**Volumes per atom for a set of crystals of three elements**

Here we give the volumes per atom of 11 crystals of three elements. The values come from PBE+U calculations in VASP. The mean atomic mass needs no calculation. The formula fixes it.

```
crystal             mean atomic mass (u)  volume per atom (Å³)
Pb2TeS (P4/mmm)                   143.51                 31.49
Gd2In8Pt (P4/mmm)                 129.83                 24.71
Eu3Pd6Sn5 (Pmmn)                  120.57                 22.42
CoIr2O6 (C2/c)                     59.93                 13.64
V2TlO5 (Pmn2_1)                    48.28                 16.49
Sr4Ni3F14 (P-62m)                  37.74                 13.86
Fe6WO12 (P1)                       37.42                 10.69
GeFe2O4 (I4_1/amd)                 35.47                 11.09
V2SnO6 (R3m)                       35.18                 15.00
K14Co2O9 (P-3)                     32.37                 21.01
FeBO3 (R-3c)                       22.93                  9.27
```

Of all crystals here, Pb2TeS has the largest volume per atom. Its value is 31.49 Å³. The smallest volume per atom belongs to FeBO3, with 9.27 Å³. Crystals with a larger volume per atom mostly have a higher mean atomic mass as well. There are exceptions.

Compare K14Co2O9 and CoIr2O6: volume per atom 21.01 Å³ and 13.64 Å³, mean atomic mass 32.37 u and 59.93 u. Here the crystal with the larger volume per atom has the lower mean atomic mass, against the trend. V2SnO6 and Fe6WO12 also break the trend. The volume per atom of V2SnO6 is larger, at 15.00 Å³ against 10.69 Å³. But the mean atomic mass of V2SnO6 is lower, at 35.18 u against 37.42 u. The mean volume per atom is 10.35 Å³ for the 3 crystals that contain iron, and 19.83 Å³ for the rest.